The table below lists the minimum direct gaps of 9 crystals of two elements, calculated with r2SCAN in GPAW. The structures used here come from an earlier relaxation with PBE, a different method. Mean atomic masses were taken from the formulas, not from the calculations.

```
crystal,structure,minimum direct gap (eV),mean atomic mass (u)
K3Bi,P6_3/mmc,0.42,81.6
CuCl,wurtzite,0.91,49.5
PbSe,wurtzite,1.47,143.1
GaP,R-3m,1.53,50.3
TiO2,fluorite,2.17,26.6
Na2S,P6_3/mmc,2.37,26.0
SrH2,fluorite,3.33,29.9
SiC,P6_3mc,3.80,20.0
ZrO2,I4_1/amd,4.66,41.1
```

The minimum direct gap ranges from 0.42 eV for K3Bi up to 4.66 eV for ZrO2. As a rule, the higher the mean atomic mass, the smaller the minimum direct gap, though not without exceptions. One pair that goes against it is ZrO2 (mean atomic mass 41.1 u, minimum direct gap 4.66 eV) and Na2S (mean atomic mass 26.0 u, minimum direct gap 2.37 eV). ZrO2 has the higher mean atomic mass, yet its minimum direct gap is larger.